This section reports the heat capacity at 300 K, mean nearest-neighbour distance and linear thermal expansion coefficient at 300 K of 15 crystals that contain yttrium. The values were computed at the PET-OMAD-S level using UPET.

<table>
<tr><th>crystal</th><th>structure</th><th>isobaric heat capacity at 300 K (J/(K·mol of atoms))</th><th>mean nearest-neighbour distance (Å)</th><th>linear thermal expansion at 300 K (×10⁻⁶/K)</th></tr>
<tr><td>YIn3</td><td>Cu3Au type</td><td>25</td><td>3.227</td><td>20.8</td></tr>
<tr><td>YHg</td><td>CsCl type</td><td>25</td><td>3.173</td><td>16.2</td></tr>
<tr><td>YAg</td><td>CsCl type</td><td>25</td><td>3.101</td><td>16.4</td></tr>
<tr><td>YTe</td><td>WC type</td><td>24</td><td>3.071</td><td>10.5</td></tr>
<tr><td>Y3Zn2Tl</td><td>P-3m1</td><td>25</td><td>3.039</td><td>13.6</td></tr>
<tr><td>YSc3Ag4</td><td>Im-3m</td><td>25</td><td>2.975</td><td>16.0</td></tr>
<tr><td>CsYS2</td><td>R-3m</td><td>24</td><td>2.915</td><td>10.4</td></tr>
<tr><td>YPd2Sn</td><td>Heusler</td><td>26</td><td>2.897</td><td>20.3</td></tr>
<tr><td>YRh2</td><td>cubic Laves</td><td>24</td><td>2.781</td><td>9.3</td></tr>
<tr><td>Y4PS3</td><td>Pm-3m</td><td>23</td><td>2.747</td><td>11.6</td></tr>
<tr><td>Na3LuY2S6</td><td>C2/m</td><td>24</td><td>2.740</td><td>17.2</td></tr>
<tr><td>Lu3YNi4Sb4</td><td>P-43m</td><td>24</td><td>2.685</td><td>12.0</td></tr>
<tr><td>YCu5</td><td>P6/mmm</td><td>24</td><td>2.534</td><td>12.5</td></tr>
<tr><td>YGaN2</td><td>P3m1</td><td>20</td><td>2.022</td><td>4.2</td></tr>
<tr><td>LuYP2O8</td><td>I-4m2</td><td>17</td><td>1.674</td><td>4.4</td></tr>
</table>

In general, the heat capacity at 300 K rises with the mean nearest-neighbour distance, though not in every case. YTe and YPd2Sn run against this tendency. YTe has the larger mean nearest-neighbour distance (3.071 Å against 2.897 Å), yet its heat capacity at 300 K is lower (24 J/(K·mol of atoms) against 26 J/(K·mol of atoms)). The mean nearest-neighbour distance ranges from 1.674 Å for LuYP2O8 to 3.227 Å for YIn3.